### Computed heat capacity at 300 K, Poisson's ratio and lattice parameter a for a set of crystals of the Cu3Au type

The table lists the heat capacity at 300 K, Poisson's ratio and lattice parameter a of 13 crystals of the Cu3Au type, all calculated with PBEsol in VASP.

| crystal | isobaric heat capacity at 300 K (J/(K·mol of atoms)) | Poisson's ratio | a (Å) |
|---|---|---|---|
| Ag3Pb | 26.39 | 0.3937 | 4.251 |
| CuRh3 | 25.13 | 0.3142 | 3.743 |
| Sr3Ca | 25.97 | 0.2875 | 5.806 |
| LuTl3 | 26.13 | 0.3647 | 4.644 |
| Pd3Pt | 25.56 | 0.3814 | 3.881 |
| SnPb3 | 26.43 | 0.3815 | 4.887 |
| CuPt3 | 25.00 | 0.3556 | 3.842 |
| IrRu3 | 24.58 | 0.2274 | 3.782 |
| NbZn3 | 24.19 | 0.2571 | 3.878 |
| CuPd3 | 24.90 | 0.3578 | 3.809 |
| AuPd3 | 25.38 | 0.3776 | 3.925 |
| Ni3Pb | 24.80 | 0.3124 | 3.750 |
| AgIr3 | 25.73 | 0.3269 | 3.882 |

Ag3Pb has the highest Poisson's ratio in the table, 0.3937, and IrRu3 has the lowest, at 0.2274. In general, the Poisson's ratio is higher where the heat capacity at 300 K is higher, though not in every case.

Compare Sr3Ca with CuPd3: a higher heat capacity at 300 K for Sr3Ca (25.97 J/(K·mol of atoms) against 24.90 J/(K·mol of atoms)) comes with a lower Poisson's ratio (0.2875 against 0.3578). For the Poisson's ratio, the mean is 0.3723 over the 3 crystals that contain palladium and 0.3221 over all others.